**Outward shift of the neighbours, maximum shift of a host atom and density of states near the Fermi level of silicon vacancies**

The table below lists outward shift of the neighbours, maximum shift of a host atom and density of states near the Fermi level for 11 silicon vacancies, all calculated with PBEsol in VASP 6.6.1.

| crystal | crystal structure | defect | mean outward shift of neighbours (Å) | max. shift of a host atom (Å) | DOS within 0.4 eV of the Fermi level (states/eV per atom) |
|---|---|---|---|---|---|
| Si5Ge2SnC4 | Cm | Si vacancy (site 2 of 5), cell of 23 atoms | −0.5 | 1.9 | 0.16 |
| Cr3Si | Pm-3n | Si vacancy, cell of 31 atoms | −0.1 | 0.1 | 0.67 |
| TaSi2 | P6_222 | Si vacancy (site 1 of 2), cell of 26 atoms | 0.0 | 0.1 | 0.30 |
| W3Mo2Si10 | C2/m | Si vacancy (next to 1 Mo, 5 Si and 4 W), cell of 29 atoms | 0.0 | 0.1 | 0.34 |
| ZrSi | Pnma | Si vacancy, cell of 31 atoms | 0.0 | 0.1 | 0.45 |
| LaPt2Si | R-3m | Si vacancy, cell of 31 atoms | 0.0 | 0.1 | 0.51 |
| Pd2Si | P-62m | Si vacancy (site 1 of 2), cell of 26 atoms | 0.0 | 0.2 | 0.33 |
| LaSi | Pnma | Si vacancy, cell of 31 atoms | 0.1 | 0.1 | 0.87 |
| Pt2SiGe | Pmma | Si vacancy, cell of 31 atoms | 0.1 | 0.2 | 0.20 |
| Si4Ge3C | R3m | Si vacancy (site 3 of 4), cell of 31 atoms | 0.2 | 0.6 | 0.20 |
| WSiC2 | P6_3mc | Si vacancy, cell of 31 atoms | 0.3 | 0.4 | 0.36 |

In most cases, a crystal whose density of states near the Fermi level is higher has a smaller maximum shift of a host atom. Compared with the Si vacancy in TaSi2, the Si vacancy in WSiC2 has a higher density of states near the Fermi level, 0.36 states/eV per atom against 0.30 states/eV per atom. Even so, its maximum shift of a host atom of 0.4 Å is larger than that of the Si vacancy in TaSi2, 0.1 Å. Averaged over the 3 crystals that contain germanium, the density of states near the Fermi level is 0.19 states/eV per atom, against 0.48 states/eV per atom for the rest. Between the Si vacancy in Si5Ge2SnC4, at 0.16 states/eV per atom, and the Si vacancy in LaSi, at 0.87 states/eV per atom, lie all other densities of states near the Fermi level of the table.